**Calculated ionisation energy, electron affinity and minimum direct gap for films with (100) faces**

We now look at 14 films with (100) faces. Their ionisation energy, electron affinity and minimum direct gap, as given below, come from HSEsol calculations carried out in VASP. The crystal structures used here had been relaxed beforehand with PBEsol.

| crystal | crystal structure | film | ionisation energy (eV) | electron affinity (eV) | minimum direct gap (eV) |
|---|---|---|---|---|---|
| TiO2(100) | I4_1/amd | 5.7 Å | 7.977 | 4.3 | 4.09 |
| Al2O3(100) | C2/m | 11.5 Å | 8.275 | 2.1 | 6.29 |
| PaSbP(100) | – | 9 Å, P at the surface | 4.476 | 4.1 | 0.48 |
| Al5As2P3(100) | Imm2 | 7.9 Å | 6.131 | 4.2 | 1.99 |
| ZrO2(100) | P4_2/nmc | 8.9 Å | 6.129 | 1.6 | 4.63 |
| GaInAs2(100) | Pmn2_1 | 8.3 Å | 5.421 | 3.7 | 1.68 |
| HgCdTe2(100) | Pmn2_1 | 9.2 Å | 5.756 | 3.9 | 1.86 |
| HfTiO4(100) | C2 | 4.9 Å | 9.188 | 3.7 | 5.56 |
| SiGeO4(100) | P-42_1m | 8.6 Å | 9.845 | 5.0 | 4.88 |
| TaAs(100) | I4_1md | 3.4 Å | 5.184 | 4.7 | 0.47 |
| GaInP2(100) | Pmn2_1 | 6.0 Å | 5.995 | 4.2 | 2.18 |
| LiCuBr2(100) | Pmn2_1 | 6.0 Å | 6.484 | 2.6 | 3.93 |
| Si3GeSn2(100) | I-4m2 | 8.3 Å, H-capped | 4.913 | 3.4 | 1.49 |
| In4SbPN2(100) | – | 8 Å, Sb at the surface | 5.628 | 4.0 | 1.68 |

The highest ionisation energy in the table belongs to SiGeO4(100) (9.845 eV). The lowest ionisation energy belongs to PaSbP(100) (4.476 eV). There is a general tendency for the ionisation energy to be higher in crystals whose minimum direct gap is larger. An exception appears with Al2O3(100) and SiGeO4(100). The ionisation energy of Al2O3(100) is lower (8.275 eV, against 9.845 eV for SiGeO4(100)), even though Al2O3(100) has the larger minimum direct gap (6.29 eV, against 4.88 eV).